# Calculated Poisson's ratio, bulk modulus, elastic constant C13 and elastic constant C11 of crystals that contain selenium

Calculations with PBEsol in VASP provide the Poisson's ratio, bulk modulus, elastic constant C13 and elastic constant C11 of 9 crystals that contain selenium, which are set out in the table below.

```
crystal     structure  Poisson's ratio  bulk modulus (GPa)  C13 (GPa)  C11 (GPa)
NbCu3Te3Se        R3m            0.237                  38       20.9         75
BaLi2Se2       I4/mmm            0.248                  41       24.5         89
CaAl2Se4          I-4            0.271                  29       20.9         75
In2HgSe4          I-4            0.277                  29       24.0         40
ThSeO          P4/nmm            0.282                 132       96.9        229
GaAuSiSe4         I-4            0.289                  40       35.1         58
KCu2Se2        I4/mmm            0.318                  38       31.8         72
AuIrSe2          R-3m            0.377                 109       89.5        140
Ag2HgSnSe4      I-42m            0.386                  54       48.7         63
```

There is a general tendency for the elastic constant C13 to increase along with the Poisson's ratio: a higher Poisson's ratio usually goes together with a higher elastic constant C13. An exception can be seen in KCu2Se2 compared with ThSeO, since KCu2Se2 has a higher Poisson's ratio (0.318 as opposed to 0.282) but a lower elastic constant C13 (31.8 GPa as opposed to 96.9 GPa). Although the Poisson's ratio of In2HgSe4 (0.277) is almost identical to that of ThSeO (0.282), the two differ markedly in elastic constant C13, with 24.0 GPa against 96.9 GPa. Of all the crystals listed, Ag2HgSnSe4 shows the highest Poisson's ratio (0.386), while the lowest Poisson's ratio belongs to NbCu3Te3Se (0.237).